For each of 6 films with (11-20) faces, the table gives the minimum direct gap, surface energy and ionisation energy, computed with r2SCAN using the unnamed-code code.

| crystal | crystal structure | film | minimum direct gap (eV) | surface energy (J/m²) | ionisation energy (eV) |
|---|---|---|---|---|---|
| Ga4InP5(11-20) | R3m | 5.9 Å | 0.91 | 0.88 | 5.61 |
| In4AsP3(11-20) | R3m | 4.2 Å | 2.13 | 0.55 | 5.54 |
| AlInSbAs(11-20) | P3m1 | 4.3 Å | 2.03 | 0.47 | 5.56 |
| Zn3HgS4(11-20) | P3m1 | 5.8 Å | 2.48 | 0.43 | 6.32 |
| Mg2ZnCdO4(11-20) | P3m1 | 8.3 Å | 1.91 | 1.15 | 5.70 |
| Ga2In2AsN3(11-20) | R3m | 3.5 Å | 2.03 | 0.69 | 5.65 |

No crystal in the table has a surface energy above that of Mg2ZnCdO4(11-20), which comes to 1.15 J/m², and none falls below that of Zn3HgS4(11-20), at 0.43 J/m². The minimum direct gap and the surface energy pull in opposite directions for most of these crystals, a larger minimum direct gap generally coming with a lower surface energy.

The trend is not without exceptions. The minimum direct gap of In4AsP3(11-20) is larger than that of AlInSbAs(11-20), 2.13 eV compared with 2.03 eV, but the surface energy of In4AsP3(11-20) is higher: 0.55 J/m² against 0.47 J/m². Those 3 crystals that contain arsenic come out at 0.57 J/m² for the mean surface energy, and the remaining crystals at 0.82 J/m².